Volume per atom, lattice parameter c and band gap computed for crystals of space group Immm that contain oxygen

For 8 crystals of space group Immm that contain oxygen, volume per atom, lattice parameter c and band gap were calculated with HSE06 using VASP 6.6.1 and are tabulated below.

```
crystal  volume per atom (Å³)   c (Å)  band gap (eV)
AlO                     12.55  8.2880            3.0
GaO                     13.53  8.2672            3.0
HfPb3O8                 13.46  6.9577            1.5
Hf3PbO8                 12.73  6.8808            3.1
Zr3SnO8                 12.62  6.8596            4.3
ZrSn3O8                 12.27  6.7880            3.6
TiSn3O8                 11.62  6.6747            3.8
Ti3SnO8                 10.76  6.5524            3.4
```

The largest lattice parameter c belongs to AlO, at 8.2880 Å. The smallest lattice parameter c belongs to Ti3SnO8, at 6.5524 Å. Crystals with a larger lattice parameter c mostly have a larger volume per atom. AlO is an exception: its lattice parameter c is larger than that of HfPb3O8 (8.2880 Å against 6.9577 Å), yet its volume per atom is smaller (12.55 Å³ against 13.46 Å³).